This table gives minimum direct gaps for 18 crystals that contain gallium. None of these values are measured. They come from PW91 calculations carried out in ABINIT. All structures used here were first relaxed with PBEsol. Unlike the other columns, the mean atomic mass follows from the chemical formula and needs no calculation.

```
crystal,structure,minimum direct gap (eV),mean atomic mass (u)
GaInN2,P3m1,0.40,53.14
Al2Ga3Sb4As,Imm2,0.42,82.51
GaAs,zinc blende,0.43,72.32
Sr2CaGa3Ge3H3,R3,0.64,53.78
GaIn2P3,I-4m2,0.81,65.38
Sr2CaGa3Si3H3,R3,0.93,42.65
YGa2BN4,Pm,1.80,36.90
ScGaInN3,P3m1,1.82,45.25
YGaN2,P-4m2,1.83,46.66
ZnGa4CdO8,F-43m,2.13,41.76
AlGaIn2O6,P-6m2,2.20,42.23
GaAlN2,P4/mmm,2.23,31.18
GaN,rock salt,2.79,41.87
ScGaN2,R-3m,2.89,35.67
AlGa2BN4,Pm,2.97,29.16
Ga2O3,R-3c,3.00,37.49
GaAl3N4,Cm,3.52,25.84
Al3GaO6,R3,4.98,24.67
```

Of all the crystals listed, Al3GaO6 has the largest minimum direct gap, at 4.98 eV. The smallest value belongs to GaInN2, at 0.40 eV. The minimum direct gap and the mean atomic mass tend to move in opposite directions here: a larger minimum direct gap usually comes with a lower mean atomic mass. Compare AlGaIn2O6 with YGa2BN4. Although AlGaIn2O6 has the larger minimum direct gap (2.20 eV versus 1.80 eV), its mean atomic mass of 42.23 u is higher than the 36.90 u of YGa2BN4.

Whether all of these crystals can be made is not something these calculations show, and some of them exist only on paper.